Crystals of the CsCl type and their calculated lattice parameters a

Listed below are the calculated lattice parameters a of 10 crystals of the CsCl type. The calculations were done with PBEsol+D3(BJ)+ATM in GPAW 26.7.0. No calculation is needed for the mean atomic mass, which follows from the formula.

```
crystal  mean atomic mass (u)  a (Å)
TiNi                     53.3   2.95
RbAu                    141.2   3.91
TaRu                    141.0   3.12
InPd                    110.6   3.21
TiAl                     37.4   3.12
AlRu                     64.0   2.96
AlCu                     45.3   2.93
TlI                     165.6   4.05
AlRh                     64.9   2.96
NbRu                     97.0   3.11
```

The lattice parameter a ranges from 2.93 Å for AlCu to 4.05 Å for TlI. Looking down the table, one sees that the lattice parameter a mostly follows the mean atomic mass: crystals with a higher mean atomic mass usually have a larger lattice parameter a. A comparison of AlRu with TiAl runs against this tendency: AlRu has a higher mean atomic mass (64.0 u against 37.4 u), and yet its lattice parameter a, 2.96 Å, is smaller than the 3.12 Å of TiAl. Although the mean atomic mass of RbAu (141.2 u) is close to that of TaRu (141.0 u), the two differ clearly in lattice parameter a, with 3.91 Å and 3.12 Å.